Calculated distance to the site's neighbours and density of states near the Fermi level of point defects in crystals that contain nickel

This table collects our PBEsol results for the distance to the site's neighbours and density of states near the Fermi level of 17 point defects in crystals that contain nickel. We run all calculations in the unnamed plane-wave code.

| crystal | crystal structure | defect | mean distance to neighbours (Å) | DOS within 0.4 eV of the Fermi level (states/eV per atom) |
|---|---|---|---|---|
| Al3NiPt | Cm | Zn-doped, −0.5% biaxial strain in the (11-20) plane, cell of 30 atoms | 2.7517 | 0.254 |
| Al4Ni3 | C2/m | 16.7% Pd | 2.6890 | 0.258 |
| Ni3IrSi3Ge | Pm | Al-doped, cell of 32 atoms | 2.5350 | 0.290 |
| NiSi2 | fluorite | Mn-doped, cell of 24 atoms | 2.3985 | 0.291 |
| Al3Ni2 | P-3m1 | Co-doped, cell of 45 atoms | 2.5105 | 0.298 |
| NiB | Cmcm | Ag-doped, cell of 24 atoms | 2.2826 | 0.337 |
| Ni6Pt2Si3Ge | Pm | Ga-doped, cell of 24 atoms | 2.5632 | 0.376 |
| InNi3Sn2 | P6/mmm | Mg-doped, cell of 36 atoms | 2.6358 | 0.430 |
| InNi | CsCl type | Pb-doped, cell of 32 atoms | 2.7110 | 0.480 |
| HfNi2Si2 | I4/mmm | Sb-doped, cell of 25 atoms | 2.4443 | 0.495 |
| Ti3NiSi4 | Pm | 12.5% Ge | 2.6231 | 0.521 |
| SrNi4O8 | R-3m | F-doped, cell of 26 atoms | 2.2167 | 0.537 |
| TiNiSi2 | Pmmm | Fe-doped, cell of 32 atoms | 2.5786 | 0.550 |
| ZnFe2Ni3 | P4/mmm | 16.7% Pt | 2.6379 | 0.712 |
| Ni2Cu3 | R-3m | 7.14% Pt | 2.5377 | 0.847 |
| Co3NiB2 | Cmmm | Ga-doped, cell of 36 atoms | 2.4723 | 0.933 |
| Ni3Pt2Ru | C2/m | 5.56% Cu | 2.6284 | 1.499 |

- In this table, density of states near the Fermi level and distance to the site's neighbours show no clear relation.
- We split the table into the 3 crystals that contain aluminium and the others. The mean density of states near the Fermi level is 0.270 states/eV per atom for the first group and 0.593 states/eV per atom for the second.
- Zn-doped Al3NiPt gives the lowest density of states near the Fermi level we find in this table, 0.254 states/eV per atom, while Ni3Pt2Ru with 5.56% Cu gives the highest density of states near the Fermi level, 1.499 states/eV per atom.